Calculated density of states near the Fermi level, mean nearest-neighbour distance and density of crystals that contain lithium

Calculations with PBE+D3, carried out in VASP 6.6.1, yielded the density of states near the Fermi level, mean nearest-neighbour distance and density of the 8 crystals that contain lithium shown in the table. The mean atomic mass is not a result of the calculations but follows from the chemical formula.

```
crystal     structure  DOS within 0.2 eV of the Fermi level (states/eV per atom)  mean nearest-neighbour distance (Å)  mean atomic mass (u)  density (g/cm³)
Li2AgSn2     I4_1/amd                                                      0.239                                2.739                 71.83            5.755
Li2Mg3Au        P-3m1                                                      0.338                                2.787                 47.29            4.421
Li3Pb           Fm-3m                                                      0.312                                2.846                 57.00            5.337
LiPb        CsCl type                                                      0.343                                3.042                107.07            8.208
LiBi           P4/mmm                                                      0.321                                3.142                107.96            7.795
Ca4Li2ZnCd       R-3m                                                      0.971                                3.233                 44.00            2.699
Ca4Li2CdAg       R-3m                                                      0.921                                3.260                 49.31            2.956
Ca4Li2CdHg       R-3m                                                      0.943                                3.265                 60.90            3.675
```

Values of density of states near the Fermi level extend from 0.239 states/eV per atom, calculated for Li2AgSn2, up to 0.971 states/eV per atom, calculated for Ca4Li2ZnCd. A general tendency is observed for the density of states near the Fermi level and the mean nearest-neighbour distance to rise together. One departure is seen for Li2Mg3Au, whose density of states near the Fermi level of 0.338 states/eV per atom is higher than the 0.312 states/eV per atom of Li3Pb, while its mean nearest-neighbour distance of 2.787 Å is smaller than the 2.846 Å of Li3Pb.